## Density of states near the Fermi level, maximum zone-centre phonon frequency without LO shift and minimum optical phonon frequency across a set of crystals that contain nitrogen

None of the values in this table are measured. The density of states near the Fermi level, maximum zone-centre phonon frequency without LO shift and minimum optical phonon frequency of these 6 crystals that contain nitrogen come from PBEsol calculations carried out in the unnamed plane-wave code.

| crystal | DOS within 0.2 eV of the Fermi level (states/eV per atom) | max. phonon at Γ, no LO shift (cm⁻¹) | min. optical phonon at Γ (cm⁻¹) |
|---|---|---|---|
| AlGaSbN (Pmm2) | 0.3 | 714.15 | 100.39 |
| TaNbRuN3 (Amm2) | 0.4 | 605.78 | −99.15 |
| InBN2 (P-3m1) | 0.2 | 1519.46 | −552.45 |
| Ti5C2N3 (P-6m2) | 0.8 | 669.90 | 25.83 |
| HfTi2MoN4 (I-4m2) | 0.6 | 599.59 | −90.57 |
| Ga3BSb3N (Cm) | 0.3 | 922.57 | 35.62 |

If we sort the table by maximum zone-centre phonon frequency without LO shift, InBN2 comes out on top with 1519.46 cm⁻¹ and HfTi2MoN4 at the bottom with 599.59 cm⁻¹. In most cases, going to a crystal with a higher maximum zone-centre phonon frequency without LO shift brings a lower density of states near the Fermi level. The tendency does not hold everywhere. Take Ti5C2N3 and TaNbRuN3: Ti5C2N3 has the higher maximum zone-centre phonon frequency without LO shift, 669.90 cm⁻¹ against 605.78 cm⁻¹, but its density of states near the Fermi level of 0.8 states/eV per atom is higher than the 0.4 states/eV per atom of TaNbRuN3. Whenever the phonon table shows a negative frequency, keep in mind that it is really an imaginary one. Its presence means that this form of the structure is not stable.